## Log entry: density of states near the Fermi level, mean nearest-neighbour distance and density of crystals that contain yttrium

The numbers in this table are calculated, not measured: density of states near the Fermi level, mean nearest-neighbour distance and density for 12 crystals that contain yttrium, from PBE runs in Quantum ESPRESSO 7.5.

<table>
<tr><th>crystal</th><th>DOS within 0.2 eV of the Fermi level (states/eV per atom)</th><th>mean nearest-neighbour distance (Å)</th><th>density (g/cm³)</th></tr>
<tr><td>LaY (R-3m)</td><td>1.28</td><td>3.6326</td><td>5.47</td></tr>
<tr><td>YMgScOs (F-43m)</td><td>0.70</td><td>2.9830</td><td>7.08</td></tr>
<tr><td>Y2GaAg (P4/mmm)</td><td>0.68</td><td>3.1195</td><td>6.26</td></tr>
<tr><td>YAu (CsCl type)</td><td>0.61</td><td>3.1204</td><td>10.15</td></tr>
<tr><td>YOs2Si2 (I4/mmm)</td><td>0.59</td><td>2.5574</td><td>10.36</td></tr>
<tr><td>YSe (rock salt)</td><td>0.52</td><td>2.8839</td><td>5.81</td></tr>
<tr><td>YPd2B2C (I4/mmm)</td><td>0.46</td><td>1.9313</td><td>7.24</td></tr>
<tr><td>YAg3B (Pm-3m)</td><td>0.41</td><td>2.4320</td><td>7.76</td></tr>
<tr><td>YCoCuP2 (I-4m2)</td><td>0.34</td><td>2.4289</td><td>6.31</td></tr>
<tr><td>YAl2Si2 (P-3m1)</td><td>0.33</td><td>2.5998</td><td>3.28</td></tr>
<tr><td>Y2TiAlO6 (P4/mmm)</td><td>0.32</td><td>2.0286</td><td>5.24</td></tr>
<tr><td>YNi2P2 (I4/mmm)</td><td>0.31</td><td>2.4175</td><td>6.29</td></tr>
</table>

LaY comes out with the highest density of states near the Fermi level, 1.28 states/eV per atom. The lowest density of states near the Fermi level belongs to YNi2P2, at 0.31 states/eV per atom. Density of states near the Fermi level and mean nearest-neighbour distance tend to go up together here: where the density of states near the Fermi level is higher, the mean nearest-neighbour distance is mostly larger as well. YPd2B2C and YAl2Si2 don't fit this. The density of states near the Fermi level of YPd2B2C is higher (0.46 states/eV per atom vs. 0.33 states/eV per atom), but its mean nearest-neighbour distance of 1.9313 Å is smaller than the 2.5998 Å of YAl2Si2. YMgScOs also goes against the trend when compared with YAu. It has the higher density of states near the Fermi level, 0.70 states/eV per atom to 0.61 states/eV per atom, and still its mean nearest-neighbour distance of 2.9830 Å is smaller than the 3.1204 Å found for YAu.

The PBE volumes are usually a bit larger than measured ones, which means the densities are a bit too low.